### Calculated Young's modulus and band gap of crystals that contain tellurium

The table below collects the Young's modulus and band gap of 8 crystals that contain tellurium, all of which were calculated with PBE+D3(BJ) in the unnamed plane-wave code.

```
crystal	Young's modulus (GPa)	band gap (eV)
WTeS (P6_3mc)	115.78	0.50
Mo2TeS3 (Pmn2_1)	101.92	0.59
ZrTiTe2N (R3m)	63.47	0.00
NbWTe2S2 (P3m1)	53.68	0.00
Bi4Te3S3 (P2/m)	52.94	0.15
PtSnTe4 (P3m1)	44.44	0.00
Al2GaInTeSe3 (Cm)	40.86	1.01
ZnCdTeSe (Pmm2)	32.01	0.47
```

The Young's modulus offers little guidance as to the band gap here, since the two show no clear connection across the table.